### Calculated density of states near the Fermi level, density and formation energy for crystals of space group P6_3mc

The values of density of states near the Fermi level, density and formation energy shown here for 7 crystals of space group P6_3mc were obtained from calculations with BEEF-vdW, run in VASP.

| crystal | DOS within 0.2 eV of the Fermi level (states/eV per atom) | density (g/cm³) | formation energy (eV/atom) |
|---|---|---|---|
| TaAlMoC | 0.436 | 9.40 | −0.36 |
| ZrTaAlC | 0.330 | 8.21 | −0.64 |
| NbSiC2 | 0.465 | 4.86 | 0.10 |
| TiTaAlC | 0.352 | 7.86 | −0.68 |
| WSiC2 | 0.377 | 8.32 | 0.28 |
| TaSiC2 | 0.379 | 7.79 | 0.07 |
| MoSiC2 | 0.362 | 5.23 | 0.26 |

The density ranges from 4.86 g/cm³ for NbSiC2 to 9.40 g/cm³ for TaAlMoC. The density and the formation energy vary largely independently of one another across the table.